### Table of minimum direct gaps for crystals of space group Cmcm

Using the unnamed code, the minimum direct gaps of the 6 crystals of space group Cmcm collected in this table were computed with HSEsol. Before these calculations, the structures had been relaxed with PBEsol. The column of mean atomic masses is derived from the formulas rather than computed.

```
crystal  mean atomic mass (u)  minimum direct gap (eV)
VBiSe4                  95.97                    0.970
SrZnTeO                 74.15                    1.241
CrAg2O4                 47.39                    2.162
Li2CrO4                 18.55                    3.829
BaScIO2                 68.24                    4.069
K2CrO4                  27.74                    4.573
```

Across the table, the minimum direct gap ranges from 0.970 eV for VBiSe4 to 4.573 eV for K2CrO4. Moving to entries with a higher mean atomic mass, one usually finds that the minimum direct gap is smaller. This does not hold for BaScIO2 compared with CrAg2O4. With a higher mean atomic mass, 68.24 u versus 47.39 u, BaScIO2 nonetheless has a larger minimum direct gap, 4.069 eV versus 2.162 eV. Averaged over the 3 entries that contain chromium, the minimum direct gap is 3.521 eV, whereas the remaining crystals average 2.093 eV.